## Crystals that contain gold: calculated volume per atom, density and formation energy

The table below lists the volume per atom, density and formation energy of 19 crystals that contain gold, all calculated with PBEsol in VASP 6.6.1.

```
crystal          structure  volume per atom (Å³)  density (g/cm³)  formation energy (eV/atom)
Mn2ZnAu             P4/mmm                14.227            10.86                       0.070
In2Co2NiAu            P3m1                14.297            11.68                       0.046
Al3Ni2Au3             P4mm                14.382            11.39                      -0.337
Zn4Ag2AuPt            Pmmm                14.937            12.08                      -0.216
In2NiAuPd2            P3m1                15.921            12.14                      -0.344
In2Cu3Au             P-6m2                16.070            10.63                       0.058
CuAg2AuPd2Sn2           Pm                16.812            11.44                      -0.206
Au3Sn               I4/mmm                18.467            15.95                      -0.065
In3Au3P2N2            P4mm                18.714             9.10                       0.575
AuHg3           Cu3Au type                20.639            16.07                       0.100
CuAu2Sn3          P6_3/mmc                21.050            10.70                      -0.183
CaAuAs            P6_3/mmc                21.819             7.91                      -0.885
Na4Ag3AuTe2Se2        Fmm2                22.929             6.19                      -0.517
Ba4LiAuPt2As4         Imm2                25.668             7.78                      -0.967
K2AuCl3              P-3m1                26.098             4.05                      -1.226
CuAuIBr               Pmm2                27.061             7.17                      -0.128
K3AuSi3Ge           Pmn2_1                28.795             3.40                      -0.180
Au2ICl                P3m1                28.867             8.00                       0.089
Cs2AgAuO2             Amm2                29.347             5.68                      -0.821
```

The volume per atom is largest for Cs2AgAuO2 (29.347 Å³) and smallest for Mn2ZnAu (14.227 Å³). There is a general tendency for the volume per atom to be smaller where the density is higher. AuHg3 and Mn2ZnAu run against this tendency. Although the density of AuHg3 is higher, 16.07 g/cm³ as against 10.86 g/cm³, its volume per atom (20.639 Å³) is larger than that of Mn2ZnAu (14.227 Å³). The higher density of AuHg3 compared with Mn2ZnAu comes from its heavier atoms, with a mean atomic mass of 199.7 u against 93.1 u. Since density is mean atomic mass over volume per atom, this more than makes up for the larger volume per atom of AuHg3. CaAuAs and Au2ICl differ little in density, at 7.91 g/cm³ and 8.00 g/cm³, but clearly in volume per atom, at 21.819 Å³ and 28.867 Å³. Averaged over the 3 crystals that contain nickel, the volume per atom is 14.867 Å³, whereas the remaining crystals average 21.969 Å³.